Using the unnamed code and r2SCAN+D3(BJ), we determined the volume per atom and refractive index of 10 crystals that contain phosphorus. The table summarizes these results.

| crystal | volume per atom (Å³) | long-wavelength refractive index |
|---|---|---|
| PH13C16O2 (P-1) | 9.39 | 1.9 |
| CuPN2 (I-42d) | 9.45 | 2.5 |
| GaBP2 (Cm) | 15.31 | 3.1 |
| GaP (zinc blende) | 19.98 | 3.0 |
| AlP (zinc blende) | 20.31 | 2.7 |
| GaAlP2 (R3m) | 20.44 | 3.2 |
| AlGa4InP6 (R3) | 20.87 | 3.0 |
| MgGeAsP (I2_12_12_1) | 22.95 | 3.0 |
| CdP2 (Pna2_1) | 22.97 | 3.0 |
| InPSe2S2 (C2) | 25.96 | 2.4 |

No clear relation between the volume per atom and the refractive index was found in this table. Among these crystals, the volume per atom was largest for InPSe2S2, with 25.96 Å³, and smallest for PH13C16O2, with 9.39 Å³. A close match in volume per atom between PH13C16O2 (9.39 Å³) and CuPN2 (9.45 Å³) was not reflected in the refractive index, which was 1.9 and 2.5, respectively.